Table of lattice parameter a and density: crystals of space group P-4m2 that contain iridium

This table holds calculated lattice parameter a and density for 9 crystals of space group P-4m2 that contain iridium. The method was PBE, and the program was VASP.

```
crystal     a (Å)  density (g/cm³)
Nb4Ir3P8    3.685            8.562
NiPd2IrGe2  3.729           11.301
NiPt2IrGe2  3.750           14.564
TiCo3Ir3Mo  3.753           14.132
Mn3IrP      3.939            8.043
La2CuIrSb4  4.502            8.290
PtIrMo6     4.994           12.792
TiNb3Ir8    5.159           15.951
Nb6AuIr     5.195           11.214
```

The lattice parameter a is largest for Nb6AuIr and smallest for Nb4Ir3P8. The table shows no clear tendency connecting lattice parameter a with density. Averaged over the 3 crystals that contain niobium, the lattice parameter a is 4.680 Å, against 4.111 Å for the rest.